Computed maximum shift of a host atom, outward shift of the neighbours and defect formation energy of selected point defects in crystals that contain tin

The table below lists the maximum shift of a host atom, outward shift of the neighbours and defect formation energy of 13 point defects in crystals that contain tin, as calculated with MACE-MPA-0 in MACE 0.3.16.

```
crystal     crystal structure                                                              defect  max. shift of a host atom (Å)  mean outward shift of neighbours (Å)  defect formation energy (eV)
HfSnO4                   Cmmm                                 Sn-on-Hf antisite, cell of 24 atoms                            0.0                                   0.0                         5.697
SiGeSn2O8                Cmmm                 O vacancy (next to 1 Ge and 2 Sn), cell of 23 atoms                            0.2                                  −0.1                         4.376
SnO2                 P4_2/mnm  O vacancy, +3% biaxial strain in the (001) plane, cell of 23 atoms                            0.1                                   0.0                         4.276
SnSiO4                   Cmmm                                 Sn-on-Si antisite, cell of 24 atoms                            0.2                                   0.2                         3.111
Si5Ge2SnC4                 Cm                          Si vacancy (site 1 of 5), cell of 23 atoms                            0.9                                   0.8                         2.300
Ge5Sn                    P2/m                                        Sn vacancy, cell of 23 atoms                            0.5                                  −0.4                         1.798
SnPbTe2                  R-3m                                 Pb-on-Te antisite, cell of 28 atoms                            0.1                                   0.0                         1.557
SiGeSn2                  P3m1                         Ge vacancy (next to 4 Si), cell of 31 atoms                            2.2                                  −0.6                         1.284
Si2Sn                    P3m1                Si vacancy (next to 1 Si and 3 Sn), cell of 23 atoms                            0.3                                  −0.3                         1.085
GeSnAsP                    Cm                                        Ge vacancy, cell of 35 atoms                            0.4                                   0.1                         0.961
CaSn2Pb                  P2/m                          Sn vacancy (site 1 of 4), cell of 23 atoms                            0.1                                   0.0                         0.670
SnSeS                    Imma                                  S-on-Se antisite, cell of 24 atoms                            0.0                                   0.0                        −0.013
IrSnO4                 I4_1md                                 Sn-on-Ir antisite, cell of 24 atoms                            0.1                                   0.0                        −2.679
```

For this set of crystals, knowing the defect formation energy gives little indication of the maximum shift of a host atom. The highest defect formation energy in the table belongs to the Sn-on-Hf antisite in HfSnO4 (5.697 eV), the lowest to the Sn-on-Ir antisite in IrSnO4 (−2.679 eV).

These are neutral defects. Their energies are referenced to atoms exchanged with the pure elements.